Crystals of space group P6mm that contain germanium: formation energy, mean nearest-neighbour distance and lattice parameter c

For 9 crystals of space group P6mm that contain germanium, the formation energy, mean nearest-neighbour distance and lattice parameter c were calculated at the PET-OMat-S level using UPET. The results are collected in the following table. The mean atomic mass column is derived from the formula of each crystal, not calculated.

```
crystal,formation energy (eV/atom),mean nearest-neighbour distance (Å),c (Å),mean atomic mass (u)
ZrCo6Si5Ge,-0.563,2.38,7.57,50.6
VCo6Si3Ge3,-0.323,2.38,7.58,54.4
TiCo6Si3Ge3,-0.410,2.38,7.61,54.1
NbCo6Si3Ge3,-0.361,2.38,7.64,57.6
TiCo6SiGe5,-0.315,2.44,7.72,61.0
YV3Mn3Ge6,-0.396,2.57,8.30,64.8
YHf3Mn3Ge6,-0.297,2.61,8.41,94.2
YTa3Mn3Ge6,-0.282,2.60,8.43,94.8
YNb3Mn3Ge6,-0.331,2.61,8.46,74.5
```

The lattice parameter c and the mean atomic mass tend to rise together: where the lattice parameter c is larger, the mean atomic mass is usually higher too. Compare TiCo6Si3Ge3 and VCo6Si3Ge3: the lattice parameter c is 7.61 Å for TiCo6Si3Ge3 and 7.58 Å for VCo6Si3Ge3, so TiCo6Si3Ge3 has the larger lattice parameter c. Its mean atomic mass, however, is lower: 54.1 u against 54.4 u.

In the series YV3Mn3Ge6 8.30 Å, YNb3Mn3Ge6 8.46 Å, YTa3Mn3Ge6 8.43 Å, one element moves down a group of the periodic table, but the lattice parameter c does not change in one direction throughout. Of the crystals in the table, 5 contain silicon. Their mean lattice parameter c is 7.62 Å, against 8.40 Å for the others. Reading down the lattice parameter c column, the largest value is that of YNb3Mn3Ge6, 8.46 Å, and the smallest value is that of ZrCo6Si5Ge, 7.57 Å.